Minimum direct gap and mean nearest-neighbour distance across crystals of space group Cmcm that contain sulfur

Minimum direct gap and mean nearest-neighbour distance, calculated with LDA in SIESTA, for 9 crystals of space group Cmcm that contain sulfur. Values are below. Mean atomic mass was taken from the chemical formula. No calculation involved.

```
crystal   minimum direct gap (eV)  mean nearest-neighbour distance (Å)  mean atomic mass (u)
AgBiSCl2                      0.9                               2.6396                    84
CuBiSCl2                      0.7                               2.5088                    75
Pb3SO6                        2.3                               1.8908                    75
LiBiSCl2                      2.3                               2.5105                    64
BaZnSO                        2.5                               2.2547                    63
BaSO4                         5.7                               1.6861                    39
CdSO4                         3.8                               1.6141                    35
MgS                           2.8                               2.5344                    28
CaSO4                         6.7                               1.6248                    23
```

As mean atomic mass goes up, minimum direct gap mostly goes down. A few rows do not fit. Compare BaSO4 and MgS. BaSO4 has the higher mean atomic mass, 39 u against 28 u. But its minimum direct gap is larger, 5.7 eV against 2.8 eV. CaSO4 has the largest minimum direct gap in the table, 6.7 eV. CuBiSCl2 has the smallest, 0.7 eV.